### Results for crystals that contain nickel (densities of states near the Fermi level)

For this table I ran GPAW 26.7.0 with PBE+U on 7 crystals that contain nickel and took their densities of states near the Fermi level from the output. The structures themselves come from an earlier relaxation with PBEsol. The mean atomic mass I list is simply worked out from the formula of each crystal.

| crystal | structure | DOS within 0.2 eV of the Fermi level (states/eV per atom) | mean atomic mass (u) |
|---|---|---|---|
| FeNi2O3 | P-3m1 | 0.20 | 36.87 |
| SrNiCO2 | P4/mmm | 0.32 | 38.06 |
| Sr2FeNiO6 | P4/mmm | 0.39 | 38.58 |
| Ga2NiSnO6 | P-6m2 | 0.13 | 41.28 |
| Y2Ni2S3O3 | P-4m2 | 0.27 | 43.94 |
| NiAg2GeO4 | Pmm2 | 0.24 | 51.38 |
| SrNiTeO | Cmcm | 0.30 | 72.48 |

I get the highest density of states near the Fermi level for Sr2FeNiO6 (0.39 states/eV per atom) and the lowest density of states near the Fermi level for Ga2NiSnO6 (0.13 states/eV per atom). I looked for a trend between density of states near the Fermi level and mean atomic mass, but the values look scattered. Among the 3 crystals that contain strontium, the mean density of states near the Fermi level is 0.34 states/eV per atom, compared with 0.21 states/eV per atom for the remaining ones.